## A table of substitution energy and density of states near the Fermi level for point defects in crystals that contain tellurium

Calculations with r2SCAN+D3(BJ) in VASP supply the substitution energy and density of states near the Fermi level of 7 point defects in crystals that contain tellurium, which the following table sets side by side.

```
crystal,crystal structure,defect,substitution energy (eV),DOS within 0.4 eV of the Fermi level (states/eV per atom)
HfSiTe,P4/nmm,"I-doped, cell of 24 atoms",-0.036,0.222
HfPtTe2Se2,P3m1,"Sb-doped, cell of 24 atoms",0.399,0.249
ZrTiTe4,P2/m,"Bi-doped, cell of 24 atoms",1.542,0.405
ZrHfTe2Se2,P2/m,"S-doped, cell of 24 atoms",-1.276,0.116
In3Te4,R-3m,"Se-doped, cell of 28 atoms",-0.368,0.220
TiTe2,CdI2 type,"In-doped, cell of 27 atoms",2.327,0.436
Pt3Te4,R-3m,"Se-doped, cell of 28 atoms",0.117,0.311
```

Between S-doped ZrHfTe2Se2, at 0.116 states/eV per atom, and In-doped TiTe2, at 0.436 states/eV per atom, lie the densities of states near the Fermi level of all the other crystals. Where the density of states near the Fermi level is higher, the substitution energy tends to be higher too. Compare Se-doped Pt3Te4 with Sb-doped HfPtTe2Se2. The density of states near the Fermi level is higher for Se-doped Pt3Te4, 0.311 states/eV per atom against 0.249 states/eV per atom, and still the substitution energy of Se-doped Pt3Te4 is lower: 0.117 eV against 0.399 eV.

All defects here carry no charge, and their energies assume that atoms are exchanged with the pure elements.